The table lists Poisson's ratio and elastic constant C33 for 11 crystals that contain niobium, all computed with MACE-MPA-0 in MACE.

| crystal | structure | Poisson's ratio | C33 (GPa) |
|---|---|---|---|
| Nb2MnB2 | P4/mbm | 0.26 | 461.64 |
| NbVC2 | P4/mmm | 0.26 | 650.61 |
| Sr3Hf2NbO9 | P4/mmm | 0.27 | 334.13 |
| NbCrCN | P4/mmm | 0.28 | 460.43 |
| Nb4Al3C6 | P6_3/mmc | 0.29 | 340.22 |
| Ba2SrNb3O9 | P-3m1 | 0.30 | 234.69 |
| HfNbNi6 | P-6m2 | 0.31 | 327.13 |
| NbSnC2 | P-4m2 | 0.34 | 136.50 |
| Nb2Co3Ag | R-3m | 0.36 | 179.34 |
| HfTaNbRu3 | P4mm | 0.39 | 210.24 |
| TiNb2GeC4 | P3m1 | 0.40 | 143.02 |

Crystals with a higher elastic constant C33 mostly have a lower Poisson's ratio. HfTaNbRu3 and NbSnC2 go against this: HfTaNbRu3 has the higher elastic constant C33 (210.24 GPa vs 136.50 GPa), yet its Poisson's ratio is higher (0.39 vs 0.34). The elastic constant C33 ranges from 136.50 GPa for NbSnC2 to 650.61 GPa for NbVC2.

Some of these crystals exist only on paper, and calculations of this kind can't show which of them can be made.